Computed maximum atomic spin moment and maximum gap near the Fermi level for point defects in crystals that contain phosphorus

Using r2SCAN+D3(BJ)-ATM as implemented in the unnamed plane-wave code, we computed the maximum atomic spin moment and maximum gap near the Fermi level of 8 point defects in crystals that contain phosphorus. The table below summarizes these values. All structures had previously been relaxed with r2SCAN, a different method from the one used for the properties.

\begin{tabular}{lrrrr}
\hline
crystal & crystal structure & defect & max. spin moment of an atom (μB) & max. gap near the Fermi level (eV) \\
\hline
SrRuP2O8 & C2/m & Ge-doped, cell of 36 atoms & 1.429 & 0.75 \\
AlGa3P2N2 & Cm & Al vacancy, cell of 31 atoms & 0.310 & 0.35 \\
MgSiP2 & I-42d & Ge-doped, cell of 40 atoms & 0.251 & 0.70 \\
HgP4 & P2\_1/c & P-on-Hg antisite, cell of 40 atoms & 0.202 & 0.42 \\
Al4CdP4Se & R3m & Al vacancy (site 4 of 4), cell of 39 atoms & 0.168 & 0.92 \\
Al4GaP5 & Imm2 & P vacancy (next to 3 Al and 1 Ga), cell of 29 atoms & 0.090 & 0.77 \\
Li2PNO2 & Cmc2\_1 & N vacancy, cell of 47 atoms & 0.081 & 1.79 \\
GaInAsP & Pmm2 & As vacancy, cell of 31 atoms & 0.069 & 0.34 \\
\hline
\end{tabular}

- Among these crystals, the N vacancy in Li2PNO2 has the largest maximum gap near the Fermi level at 1.79 eV, while the As vacancy in GaInAsP has the smallest at 0.34 eV.
- No clear connection between the maximum atomic spin moment and the maximum gap near the Fermi level emerges from these values.
- The mean maximum gap near the Fermi level is 0.49 eV among the 3 crystals that contain gallium and 0.92 eV among the rest.